The table below lists the calculated elastic constant C33 and Debye temperature of 6 crystals of space group P-6m2 that contain carbon. All values were obtained with PET-OMat-S in UPET.

| crystal | C33 (GPa) | elastic Debye temperature (K) |
|---|---|---|
| ZrHfInC | 227 | 369 |
| Ti2NbSiC2 | 364 | 694 |
| ZrTiInC | 221 | 438 |
| CrMoCN | 815 | 821 |
| NbCrC2 | 733 | 794 |
| Cr4GaInC2 | 258 | 512 |

Broadly speaking, elastic constant C33 and Debye temperature increase together in this table. One departure from the rule concerns ZrHfInC and ZrTiInC. Although ZrHfInC has the higher elastic constant C33 (227 GPa, compared with 221 GPa), its Debye temperature of 369 K is lower than the 438 K of ZrTiInC.

Those 3 crystals that contain indium average 235 GPa in elastic constant C33, while the remaining ones average 637 GPa. Of all the entries, CrMoCN shows the highest elastic constant C33 and ZrTiInC the lowest: 815 GPa against 221 GPa.